Using VASP with rev-vdW-DF2, I obtained distance to the site's neighbours and change in volume per atom for 11 point defects in crystals that contain molybdenum. These are listed in the table.

| crystal | crystal structure | defect | mean distance to neighbours (Å) | change in volume (%) |
|---|---|---|---|---|
| Mo2Te3S | P-3m1 | In-doped, cell of 36 atoms | 2.93 | 1.801 |
| WMo3Te8 | P-6m2 | Al-doped, cell of 36 atoms | 2.81 | 0.883 |
| WMo3S8 | Pmm2 | Sb-doped, cell of 24 atoms | 2.78 | 2.731 |
| Mo4Te2Se3S3 | P3m1 | 25% Sb | 2.64 | 6.444 |
| NbMoTe2Se2 | P3m1 | V-doped, cell of 24 atoms | 2.61 | −0.170 |
| WMoTeS3 | P3m1 | As-doped, cell of 24 atoms | 2.56 | −0.174 |
| WMoSe2S2 | P3m1 | Sc-doped, cell of 24 atoms | 2.55 | 1.912 |
| TiMoTe2S2 | P3m1 | Sc-doped, cell of 24 atoms | 2.45 | 1.205 |
| Mo4Se5S3 | P3m1 | 20% P | 2.42 | −2.619 |
| NbMo3Se8 | P-6m2 | S-doped, cell of 36 atoms | 2.42 | −0.585 |
| WMoS4 | Pmma | N-doped, cell of 24 atoms | 2.01 | −1.430 |

Of all the crystals, In-doped Mo2Te3S has the largest distance to the site's neighbours, at 2.93 Å, and N-doped WMoS4 has the smallest, at 2.01 Å. The distance to the site's neighbours and the change in volume per atom tend to rise together: a larger distance to the site's neighbours usually comes with a larger change in volume per atom.

An exception is In-doped Mo2Te3S: its distance to the site's neighbours (2.93 Å) is larger than that of Mo4Te2Se3S3 with 25% Sb (2.64 Å), yet its change in volume per atom (1.801 %) is smaller than that of Mo4Te2Se3S3 with 25% Sb (6.444 %). Although the distance to the site's neighbours of Sc-doped TiMoTe2S2 (2.45 Å) is close to that of Mo4Se5S3 with 20% P (2.42 Å), their changes in volume per atom differ clearly, at 1.205 % and −2.619 %. The mean distance to the site's neighbours is 2.67 Å for the 6 crystals that contain tellurium and 2.44 Å for those that do not.